This table collects 9 crystals that contain silicon. Their refractive index at 193 nm, minimum direct gap, effective electron mass and effective hole mass were calculated with GPAW at the PBEsol level.

\begin{tabular}{lrrrrr}
\hline
crystal & structure & refractive index at 193 nm & minimum direct gap (eV) & electron mass (mₑ) & hole mass (mₑ) \\
\hline
Si2PN3 & P2\_1 & 2.4 & 2.3 & 0.53 & 0.76 \\
Si5SnN8 & Pm & 2.8 & 3.1 & 0.52 & 1.25 \\
SiPb6O8 & F-43m & 1.5 & 2.3 & 0.43 & 2.03 \\
MgSiP2 & I-42d & 1.4 & 1.1 & 0.35 & 0.34 \\
ZnSiN2 & Pna2\_1 & 2.9 & 3.6 & 0.33 & 1.18 \\
ZnSiO3 & R3c & 2.4 & 3.7 & 0.32 & 2.01 \\
SiC & zinc blende & 4.6 & 4.4 & 0.29 & 0.49 \\
MgCuAgSiSe4 & I-4 & 2.1 & 0.6 & 0.11 & 0.28 \\
Mg2SiSnAs4 & I-4 & 1.2 & 1.0 & 0.10 & 0.24 \\
\hline
\end{tabular}

As a rule of thumb for this set, the higher the refractive index at 193 nm, the larger the minimum direct gap, with some exceptions. The trend does not hold for MgCuAgSiSe4 and MgSiP2. MgCuAgSiSe4 has a higher refractive index at 193 nm than MgSiP2 (2.1 and 1.4). Its minimum direct gap of 0.6 eV is still smaller than the 1.1 eV of MgSiP2.